Calculated Debye temperature, bulk modulus, density and formation energy for crystals that contain silicon

This table lists the Debye temperature, bulk modulus, density and formation energy of 15 crystals that contain silicon. The values were calculated with MACE-MPA-0 in MACE 0.3.16.

| crystal | elastic Debye temperature (K) | bulk modulus (GPa) | density (g/cm³) | formation energy (eV/atom) |
|---|---|---|---|---|
| HfSiGeSnO8 (Cmmm) | 618.23 | 210 | 6.8 | -2.422 |
| Zr4Hf4SiCN6 (P2/m) | 485.60 | 225 | 9.7 | -1.417 |
| Ta3Nb3Si4 (Amm2) | 473.89 | 233 | 10.0 | -0.626 |
| MoSiGe (C2/m) | 597.68 | 189 | 7.5 | -0.311 |
| ZnSiN2 (P3m1) | 648.49 | 165 | 4.6 | -0.541 |
| ZnSiCl6 (R-3) | 224.35 | 24 | 2.9 | -1.004 |
| TiNbSiGeO8 (I-4m2) | 594.11 | 191 | 4.7 | -2.542 |
| NbNiSi (P4_2/mmc) | 322.93 | 145 | 6.5 | -0.078 |
| NbWSi2 (Pmc2_1) | 375.94 | 207 | 9.3 | -0.239 |
| SrSi2Ge2 (P-3m1) | 216.54 | 46 | 4.2 | -0.115 |
| Ti4Al3Si5 (Cm) | 639.78 | 129 | 3.9 | -0.485 |
| VCo2NiSi2 (P2_1/m) | 483.24 | 195 | 6.8 | -0.524 |
| ZnSiSbAs (I2_12_12_1) | 256.08 | 60 | 4.8 | -0.058 |
| Mn2SiB (Pmn2_1) | 575.02 | 177 | 6.1 | -0.277 |
| WSiSn (Cmcm) | 390.11 | 168 | 11.2 | 0.274 |

In most cases, a higher density goes with a higher bulk modulus. One exception can be seen when WSiSn is compared with HfSiGeSnO8. WSiSn has the higher density, 11.2 g/cm³ against 6.8 g/cm³. But its bulk modulus is lower, 168 GPa against 210 GPa. Another case is NbNiSi compared with TiNbSiGeO8. Here NbNiSi has 6.5 g/cm³ for the density and TiNbSiGeO8 has 4.7 g/cm³. For the bulk modulus, the value of NbNiSi is 145 GPa and that of TiNbSiGeO8 is 191 GPa. This means that NbNiSi has the higher density but a lower bulk modulus. I split the table into two groups. The 3 crystals that contain zinc have a mean bulk modulus of 83 GPa. For the rest, the mean is 176 GPa. Of all crystals in the table, Ta3Nb3Si4 has the highest bulk modulus, at 233 GPa. ZnSiCl6 has the lowest bulk modulus, at 24 GPa. Not every crystal here has been made. Some exist only on paper. The calculations do not tell us which ones can be made.